# Ionisation energy, electron affinity and minimum direct gap for a set of films that contain tin

Below you will find 13 films that contain tin, together with their ionisation energy, electron affinity and minimum direct gap. These numbers were calculated using GPAW 26.7.0 and PBE.

| crystal | crystal structure | film | ionisation energy (eV) | electron affinity (eV) | minimum direct gap (eV) |
|---|---|---|---|---|---|
| SnS(010) | Pnma | 8.1 Å | 5.095 | 4.0 | 1.16 |
| SnPb2TeS2(11-20) | P3m1 | 4.3 Å | 4.647 | 3.3 | 1.49 |
| SrSnSe2(11-20) | R-3m | 8.8 Å | 4.090 | 2.5 | 1.56 |
| Si2Ge3Sn(010) | Imm2 | 6.1 Å, H-capped | 4.331 | 3.5 | 1.06 |
| SiGe2Sn(11-20) | P3m1 | 6.2 Å, H-capped | 5.033 | 3.3 | 2.07 |
| Si3Sn(11-20) | P3m1 | 12.2 Å, H-capped | 4.426 | 3.6 | 1.29 |
| SnGeSiC(11-20) | R3m | 7.5 Å | 4.477 | 4.3 | 0.28 |
| MgCdSn2O6(0001) | – | 10 Å, Cd at the surface | 5.766 | 3.8 | 2.01 |
| Mg2Zn3SnSe3S3(10-10) | P31m | 18.1 Å | 4.819 | 3.5 | 1.33 |
| GeSnH(110) | – | 9 Å, H-capped, H at the surface | 4.531 | 4.0 | 0.57 |
| SnC(11-20) | wurtzite | 7.2 Å, H-capped | 4.791 | 2.4 | 2.43 |
| Si3Ge2SnC2(11-20) | P3m1 | 3.6 Å | 4.665 | 3.9 | 0.83 |
| GeSn3(11-20) | P3m1 | 6.8 Å, H-capped | 4.999 | 3.8 | 1.20 |

The minimum direct gap ranges from 0.28 eV for SnGeSiC(11-20) up to 2.43 eV for SnC(11-20). There is a tendency here: the larger the electron affinity, the smaller the minimum direct gap. It does not hold for every pair. Not every pair follows this. The minimum direct gap of MgCdSn2O6(0001) (2.01 eV) is larger than that of Si2Ge3Sn(010) (1.06 eV), even though MgCdSn2O6(0001) has a larger electron affinity, 3.8 eV against 3.5 eV. Among the crystals in the table, 6 contain germanium. Their mean minimum direct gap is 1.00 eV, whereas the mean for the others is 1.61 eV.